**A table of volume per atom and Debye temperature for crystals of four elements**

In this example we computed the volume per atom and Debye temperature of 15 crystals of four elements. Every calculation used MACE-MPA-0 and was run in MACE. These results did not show whether each of the crystals can be made in practice, and some of them exist only on paper.

| crystal | volume per atom (Å³) | elastic Debye temperature (K) |
|---|---|---|
| Hf2Ti2NbC5 (Imm2) | 11.439 | 678 |
| ZrTiNbN3 (Imm2) | 10.992 | 544 |
| Ta2V2CN3 (Fmm2) | 10.057 | 511 |
| HfCo6Si3Ge3 (P-6m2) | 12.649 | 498 |
| LiLaSn2O6 (P4/mmm) | 13.479 | 489 |
| ScAlCu2O4 (P-6m2) | 11.713 | 482 |
| MnCo4Ni2Pt (I4/mmm) | 11.881 | 461 |
| In2SiGeO7 (C2/m) | 12.949 | 445 |
| Na4IrRuO6 (C2) | 11.809 | 412 |
| Si5GeSn2C2 (Cm) | 18.791 | 376 |
| Mg3ZnCd2O6 (Cm) | 13.652 | 364 |
| MnFePdSi (F-43m) | 12.671 | 354 |
| YInCu2O4 (P-3m1) | 15.253 | 340 |
| Fe2NiCuPt4 (Pmma) | 13.868 | 327 |
| Si2GeSn3O12 (P2) | 14.971 | 290 |

As a rule, a higher Debye temperature went along with a smaller volume per atom in this table. The rule was a tendency, and it had exceptions. Not all crystals followed this. Compared with Na4IrRuO6, LiLaSn2O6 had a higher Debye temperature, 489 K against 412 K, and still a larger volume per atom, 13.479 Å³ against 11.809 Å³. We split the table into two groups. The 3 crystals that contain carbon had a mean Debye temperature of 522 K, and the rest had a mean of 417 K. The highest Debye temperature in the table belonged to Hf2Ti2NbC5, with 678 K, and the lowest to Si2GeSn3O12, with 290 K.